This entry collects density, longitudinal speed of sound, mean nearest-neighbour distance and transverse speed of sound of 10 crystals that contain lead. We calculated everything with SevenNet-0, using SevenNet.

```json
[
  {"crystal": "Ca2SnPbO6 (P4/mmm)", "density (g/cm³)": 5.82, "longitudinal speed of sound (km/s)": 6.0, "mean nearest-neighbour distance (Å)": 2.218, "transverse speed of sound (km/s)": 3.32},
  {"crystal": "Zn5PbTe6 (P3m1)", "density (g/cm³)": 5.64, "longitudinal speed of sound (km/s)": 3.0, "mean nearest-neighbour distance (Å)": 2.716, "transverse speed of sound (km/s)": 1.36},
  {"crystal": "Pb4SeS3 (Pmmm)", "density (g/cm³)": 7.48, "longitudinal speed of sound (km/s)": 3.2, "mean nearest-neighbour distance (Å)": 3.013, "transverse speed of sound (km/s)": 1.64},
  {"crystal": "BaCaTi4Pb2O12 (Amm2)", "density (g/cm³)": 5.82, "longitudinal speed of sound (km/s)": 4.4, "mean nearest-neighbour distance (Å)": 1.993, "transverse speed of sound (km/s)": 2.62},
  {"crystal": "TiRuPb2O6 (Fm-3m)", "density (g/cm³)": 8.69, "longitudinal speed of sound (km/s)": 5.1, "mean nearest-neighbour distance (Å)": 2.149, "transverse speed of sound (km/s)": 2.14},
  {"crystal": "SrPb3O4 (Pm-3m)", "density (g/cm³)": 8.85, "longitudinal speed of sound (km/s)": 3.8, "mean nearest-neighbour distance (Å)": 2.628, "transverse speed of sound (km/s)": 2.00},
  {"crystal": "Cs4Sn3PbF12 (Im-3m)", "density (g/cm³)": 4.88, "longitudinal speed of sound (km/s)": 3.6, "mean nearest-neighbour distance (Å)": 2.601, "transverse speed of sound (km/s)": 1.81},
  {"crystal": "Ti2Pb2SO5 (Amm2)", "density (g/cm³)": 6.51, "longitudinal speed of sound (km/s)": 3.9, "mean nearest-neighbour distance (Å)": 2.051, "transverse speed of sound (km/s)": 2.12},
  {"crystal": "Cs4SnPb3F12 (Im-3m)", "density (g/cm³)": 5.36, "longitudinal speed of sound (km/s)": 3.4, "mean nearest-neighbour distance (Å)": 2.632, "transverse speed of sound (km/s)": 1.71},
  {"crystal": "ZnPdPb2O6 (R3)", "density (g/cm³)": 8.68, "longitudinal speed of sound (km/s)": 4.2, "mean nearest-neighbour distance (Å)": 2.114, "transverse speed of sound (km/s)": 2.07}
]
```

Ca2SnPbO6 comes out with the highest longitudinal speed of sound, 6.0 km/s. The lowest longitudinal speed of sound belongs to Zn5PbTe6, at 3.0 km/s. There is a general tendency for a higher transverse speed of sound to come with a higher longitudinal speed of sound. Not every pair follows it. For BaCaTi4Pb2O12 the transverse speed of sound is 2.62 km/s and for TiRuPb2O6 it is 2.14 km/s, but the longitudinal speed of sound of BaCaTi4Pb2O12 (4.4 km/s) is lower than that of TiRuPb2O6 (5.1 km/s). Splitting the table: the 6 crystals that contain oxygen average 4.6 km/s in longitudinal speed of sound, the rest 3.3 km/s.